This section reports the minimum direct gaps of 11 crystals of four elements. The values were calculated with GPAW 26.7.0, using MS2. Prior to these calculations, the structures had been relaxed using r2SCAN. Unlike the other columns, the mean atomic mass is obtained directly from the composition.

| crystal | structure | mean atomic mass (u) | minimum direct gap (eV) |
|---|---|---|---|
| InAgTeS | I2_12_12_1 | 95.59 | 0.480 |
| CsLiAu2Cl6 | I-4m2 | 74.65 | 0.599 |
| ZrTiPb2O6 | P4/mmm | 64.95 | 2.261 |
| Zn3Cd3SeS5 | P3m1 | 64.39 | 1.514 |
| ZnAlAsSe | R3m | 61.56 | 1.931 |
| Ba2Li2CS | P-6m2 | 55.44 | 0.756 |
| Ba2TiSnO6 | P4/mmm | 53.72 | 2.470 |
| Cs2ZrZn3F12 | R-3m | 43.40 | 3.961 |
| SrHfAl2O6 | I-42m | 41.61 | 3.478 |
| Na2LiScCl6 | Fm-3m | 31.06 | 4.324 |
| AlB2PN2 | P3m1 | 17.93 | 1.775 |

The minimum direct gaps range from 0.480 eV for InAgTeS to 4.324 eV for Na2LiScCl6. When the crystals are compared in pairs, the one with the higher mean atomic mass usually has the smaller minimum direct gap. This does not hold for ZrTiPb2O6 compared with Ba2Li2CS. With a higher mean atomic mass, 64.95 u versus 55.44 u, ZrTiPb2O6 nonetheless has a larger minimum direct gap, 2.261 eV versus 0.756 eV.